# Overview of the calculated ionisation energy, mean nearest-neighbour distance and surface energy of films that contain phosphorus

Listed below are the ionisation energy, mean nearest-neighbour distance and surface energy of 17 films that contain phosphorus, as calculated with r2SCAN using VASP 6.6.1.

```
crystal           crystal structure    film  ionisation energy (eV)  mean nearest-neighbour distance (Å)  surface energy (J/m²)
LuPO4(110)                 I4_1/amd   9.6 Å                    7.83                                 1.66                   1.14
BiPO4(001)                     Cmcm  10.8 Å                    7.53                                 1.67                   0.41
Al3GaInP5(11-20)                R3m   7.8 Å                    5.81                                 2.35                   0.89
Al4GaAsP4(010)                   Cm   5.8 Å                    5.72                                 2.34                   1.04
Ga5P4N(100)                    Imm2   7.4 Å                    5.72                                 2.16                   0.83
Al2In3As3P2(010)                 Cm   4.1 Å                    5.69                                 2.40                   0.59
BP(110)                 zinc blende  16.0 Å                    5.68                                 1.94                   2.10
PtP2(001)                      Pa-3   5.7 Å                    5.59                                 2.20                   1.34
AlTlAsP(11-20)                 P3m1   6.2 Å                    5.40                                 2.44                   0.52
In2AsP(11-20)                   R3m  10.6 Å                    5.24                                 2.57                   0.63
In3As2P(100)                  I-4m2   8.5 Å                    5.22                                 2.58                   0.61
Mg2PCl(11-20)                 P-6m2   9.0 Å                    5.19                                 2.57                   0.24
InBP2(11-20)                   P3m1   5.4 Å                    5.11                                 2.08                   0.30
In3SbAsP(010)                  Imm2   8.9 Å                    4.90                                 2.62                   0.51
Ga2In3P5(100)                    C2   4.5 Å                    4.50                                 2.38                   1.17
SrCaPCl(110)                 P4/mmm  15.2 Å                    3.41                                 2.88                   0.34
SrZrPI(11-20)                   R3m   8.1 Å                    2.27                                 2.74                   0.62
```

With 7.83 eV, LuPO4(110) has the highest ionisation energy of all crystals in the table, whereas the ionisation energy of SrZrPI(11-20) is lowest, at 2.27 eV. In general, a larger mean nearest-neighbour distance is accompanied by a lower ionisation energy. An exception to this trend is Al2In3As3P2(010): its mean nearest-neighbour distance is larger than that of InBP2(11-20) (2.40 Å vs 2.08 Å), yet its ionisation energy is higher (5.69 eV vs 5.11 eV).